**Data set on single layers, with ionisation energy and electron affinity**

The table lists ionisation energy and electron affinity for 10 single layers, all calculated with HSE06@PBE in GPAW. The crystal structures had been relaxed with r2SCAN+D3(BJ) beforehand.

| crystal | ionisation energy (eV) | electron affinity (eV) |
|---|---|---|
| Bi2Te2S | 5.716 | 4.3 |
| Bi2Sb2Te5Se | 5.367 | 4.3 |
| BiSbTe2Se | 5.375 | 4.2 |
| BiSbTe3 | 5.374 | 4.1 |
| MoS2 | 6.071 | 3.9 |
| SiP2 | 6.064 | 3.8 |
| PbI2 | 6.812 | 3.6 |
| MgI2 | 6.988 | 2.4 |
| AlHO2 | 6.932 | 1.1 |
| CaH2O2 | 6.341 | 1.0 |

At the top of the range in ionisation energy stood MgI2 with 6.988 eV, and at the bottom Bi2Sb2Te5Se with 5.367 eV. Where the ionisation energy was higher, the electron affinity was mostly smaller.

Bi2Te2S and BiSbTe3 did not fit the tendency. Bi2Te2S had the higher ionisation energy, 5.716 eV against 5.374 eV, and still the larger electron affinity, 4.3 eV against 4.1 eV. Of the crystals listed, 4 contain tellurium. Their mean ionisation energy was 5.458 eV, that of the others 6.535 eV.